## Density, volume per atom and formation energy in crystals that contain hafnium, computed values

Calculated values only: density, volume per atom and formation energy of 14 crystals that contain hafnium, obtained with VASP 6.6.1 at the PBEsol level. Mean atomic mass follows from the chemical formula alone and is given for comparison.

<table>
<tr><th>crystal</th><th>structure</th><th>mean atomic mass (u)</th><th>density (g/cm³)</th><th>volume per atom (Å³)</th><th>formation energy (eV/atom)</th></tr>
<tr><td>ZrHf2C3</td><td>C2/m</td><td>80.7</td><td>10.822</td><td>12.383</td><td>-1.00</td></tr>
<tr><td>HfTi5Ge4</td><td>P4/m</td><td>70.8</td><td>7.324</td><td>16.061</td><td>-0.72</td></tr>
<tr><td>HfCd2</td><td>P6_3/mmc</td><td>134.4</td><td>11.083</td><td>20.142</td><td>0.07</td></tr>
<tr><td>ZrHfS4</td><td>R-3m</td><td>66.3</td><td>6.027</td><td>18.273</td><td>-1.36</td></tr>
<tr><td>Hf6CN3</td><td>Pm</td><td>112.5</td><td>13.577</td><td>13.759</td><td>-1.46</td></tr>
<tr><td>HfSi</td><td>NiAs type</td><td>103.3</td><td>8.800</td><td>19.491</td><td>-0.46</td></tr>
<tr><td>Hf3W2C5</td><td>I-4m2</td><td>96.3</td><td>11.222</td><td>14.253</td><td>0.01</td></tr>
<tr><td>HfMoSi4</td><td>Cmme</td><td>64.5</td><td>7.369</td><td>14.527</td><td>-0.49</td></tr>
<tr><td>ZrHfC2</td><td>Fd-3m</td><td>73.4</td><td>9.774</td><td>12.476</td><td>-0.98</td></tr>
<tr><td>ZrHf2SnO8</td><td>Pmm2</td><td>57.9</td><td>8.682</td><td>11.076</td><td>-3.11</td></tr>
<tr><td>Hf2WSiO8</td><td>I-4m2</td><td>58.1</td><td>8.282</td><td>11.644</td><td>-2.78</td></tr>
<tr><td>HfSiO4</td><td>P2_1/m</td><td>45.1</td><td>7.101</td><td>10.546</td><td>-3.13</td></tr>
<tr><td>Zr2HfNbN4</td><td>Cmmm</td><td>63.7</td><td>9.318</td><td>11.358</td><td>-1.79</td></tr>
<tr><td>HfSn2Pb3S9</td><td>Cmmm</td><td>88.4</td><td>5.921</td><td>24.791</td><td>-0.44</td></tr>
</table>

In general, volume per atom and formation energy go up together here, with a few departures. Not every pair fits. ZrHfS4 has 18.273 Å³ for the volume per atom and Hf3W2C5 has 14.253 Å³, but the formation energy of ZrHfS4 (-1.36 eV/atom) is lower than that of Hf3W2C5 (0.01 eV/atom). At 24.791 Å³, the volume per atom of HfSn2Pb3S9 is the largest in the set, while HfSiO4 sits at the bottom with 10.546 Å³.